**Films that contain bismuth: surface energy and mean nearest-neighbour distance**

We collect here the surface energy and mean nearest-neighbour distance of 10 films that contain bismuth. PET-MAD-S 1.6+D3(BJ) calculations in UPET 0.3.1 provide every value.

```
crystal         crystal structure    film  surface energy (J/m²)  mean nearest-neighbour distance (Å)
BaSrBi(100)                  Imm2  10.3 Å                   0.49                               3.4597
Na6BiSb(11-20)              P-6m2  10.7 Å                   0.50                               3.0615
BiSb(11-20)                   R3m  11.0 Å                   0.72                               2.8984
KBiS2(11-20)                 R-3m  10.2 Å                   0.63                               2.8045
Ga2BiSb(110)                I-42d   8.9 Å                   0.60                               2.6668
NaBiS2(010)                  Fdd2   5.8 Å                   0.41                               2.5929
SrBi2O6(11-20)              P-31m   5.6 Å                   1.15                               2.0814
AlBiO3(100)                  C2/m  11.8 Å                   0.43                               1.9436
NbVBi2O8(100)               I-4m2  11.1 Å                   0.53                               1.8614
BiVO4(001)                 I4_1/a  11.6 Å                   0.61                               1.8161
```

Knowing the mean nearest-neighbour distance of a crystal here tells little about its surface energy. The mean nearest-neighbour distance ranges from 1.8161 Å for BiVO4(001) to 3.4597 Å for BaSrBi(100).